**Values of net spin moment per atom outside the frozen 4f shells, volume per atom and formation energy in a set of crystals of space group I4/mcm**

The table lists the net spin moment per atom outside the frozen 4f shells, volume per atom and formation energy of 8 crystals of space group I4/mcm, calculated with PBE+U in VASP. Unlike the calculated columns, the mean atomic mass comes from the formula. Calculations of this kind do not show whether all of these crystals can be made. Some of them exist only on paper.

| crystal | net moment per atom, without frozen 4f (μB) | volume per atom (Å³) | mean atomic mass (u) | formation energy (eV/atom) |
|---|---|---|---|---|
| Gd4TbAg2Sb | 3.9 | 27.81 | 141 | −0.41 |
| Gd4TbTl3 | 3.8 | 29.64 | 175 | −0.30 |
| PrEu4Si2Ge | 3.6 | 29.96 | 110 | −0.49 |
| Pr4EuZnTl2 | 1.1 | 31.32 | 149 | −0.23 |
| GdDy4Ga3 | 0.9 | 25.94 | 127 | −0.47 |
| BaEr2FeO5 | 0.4 | 13.79 | 68 | −3.17 |
| SrPr2MnO5 | 0.0 | 15.24 | 56 | −3.12 |
| BaTm2MnO5 | 0.0 | 13.83 | 68 | −3.28 |

BaEr2FeO5 sits at the bottom of the volume per atom range with 13.79 Å³, and Pr4EuZnTl2 at the top with 31.32 Å³. A larger volume per atom mostly goes with a higher formation energy, though not in every case. PrEu4Si2Ge runs against this trend: its volume per atom is larger than that of Gd4TbAg2Sb (29.96 Å³ against 27.81 Å³), yet its formation energy is lower (−0.49 eV/atom against −0.41 eV/atom). The 3 crystals that contain oxygen have a mean volume per atom of 14.29 Å³, the others one of 28.93 Å³.